A table of density and volume per atom for crystals of space group I4/mmm that contain oxygen

For 10 crystals of space group I4/mmm that contain oxygen, the density and volume per atom given below were calculated with MACE-MPA-0 in MACE. The column of mean atomic mass is fixed by the composition and does not depend on the calculations.

\begin{tabular}{lrrr}
\hline
crystal & mean atomic mass (u) & density (g/cm³) & volume per atom (Å³) \\
\hline
Sr2ZrO4 & 47.21 & 4.9 & 15.945 \\
Sr2VO4 & 41.45 & 5.0 & 13.743 \\
WMoO6 & 46.97 & 5.4 & 14.326 \\
Y2GeO4 & 44.92 & 5.6 & 13.380 \\
Li2Nb2PbO7 & 43.24 & 5.8 & 12.456 \\
Sr4HfTiNb2O12 & 47.73 & 5.9 & 13.419 \\
Ba4ZnCu2HgO8 & 66.90 & 6.0 & 18.488 \\
Mn3Cd2O5 & 46.96 & 6.2 & 12.504 \\
Ba4Zr2SnPbO12 & 62.48 & 6.7 & 15.479 \\
TiPb2O4 & 75.18 & 8.6 & 14.489 \\
\hline
\end{tabular}

Among these crystals, the volume per atom is largest for Ba4ZnCu2HgO8 (18.488 Å³) and smallest for Li2Nb2PbO7 (12.456 Å³). Ordered by mean atomic mass, the crystals fall roughly into the same order of volume per atom. Mn3Cd2O5 is an exception: its mean atomic mass is higher than that of Sr2VO4 (46.96 u against 41.45 u), yet its volume per atom is smaller (12.504 Å³ against 13.743 Å³).